Computed mean nearest-neighbour distance and density of crystals of space group P2_13

This table collects calculated values of mean nearest-neighbour distance and density for 11 crystals of space group P2_13. The calculations used SevenNet-l3i5 as implemented in SevenNet. The mean atomic mass in the table comes from the chemical formula, not from the calculations.

```
crystal  mean nearest-neighbour distance (Å)  density (g/cm³)  mean atomic mass (u)
OsSi                                    2.38             13.1                   109
BeAu                                    2.48             13.0                   103
PtSi                                    2.47             12.5                   112
FePb                                    2.73             11.6                   132
RuSi                                    2.39              8.0                    65
MnGe                                    2.43              7.9                    64
AlPd                                    2.59              7.5                    67
GeSeO                                   2.22              6.1                    56
MnSi                                    2.29              6.0                    42
AlCo                                    2.43              5.8                    43
NaClO3                                  1.70              2.4                    21
```

Among these crystals, OsSi reaches the highest density. The crystal with the lowest density is NaClO3. Crystals with a higher mean atomic mass tend to have a higher density as well. The tendency does not hold for FePb and OsSi. Although the mean atomic mass is higher for FePb, at 132 u compared with 109 u, its density of 11.6 g/cm³ is lower than the 13.1 g/cm³ of OsSi. The atoms in FePb are heavier than those in OsSi. They also occupy more room, 18.834 Å³ per atom against 13.793 Å³. The volume difference is the larger effect, and it makes FePb the less dense crystal.